For 10 crystals that contain molybdenum, the table gives the volume per atom and density. These are calculated values, obtained with PBEsol in GPAW. The mean atomic mass is not a result of the calculations. It follows directly from the formula of each crystal.

```
crystal            mean atomic mass (u)  volume per atom (Å³)  density (g/cm³)
HfTiMo2 (P2/m)                    104.6                  16.6            10.47
WMo2 (I4/mmm)                     125.2                  15.4            13.47
TaNbMoP3 (Amm2)                    77.1                  15.1             8.49
RuMo (P4/mmm)                      98.5                  14.3            11.43
CaMoPb2O6 (Fm-3m)                  64.6                  14.0             7.68
ZrMoN2 (P-6)                       53.8                  11.4             7.81
MoSi2C3 (P3m1)                     31.4                  11.1             4.68
TaMoC2 (P-3m1)                     75.2                  10.9            11.49
HfMoN2 (Pnnm)                      75.6                  10.7            11.68
VMoN2 (P-6m2)                      43.7                   9.1             7.96
```

There is a tendency for the mean atomic mass and the volume per atom to rise together: crystals with a higher mean atomic mass usually have a larger volume per atom. One exception: HfMoN2 has a higher mean atomic mass than ZrMoN2 (75.6 u against 53.8 u), while its volume per atom is smaller (10.7 Å³ against 11.4 Å³). The mean atomic mass hardly differs between TaNbMoP3 (77.1 u) and HfMoN2 (75.6 u). Their volumes per atom, however, are quite different, 15.1 Å³ against 10.7 Å³.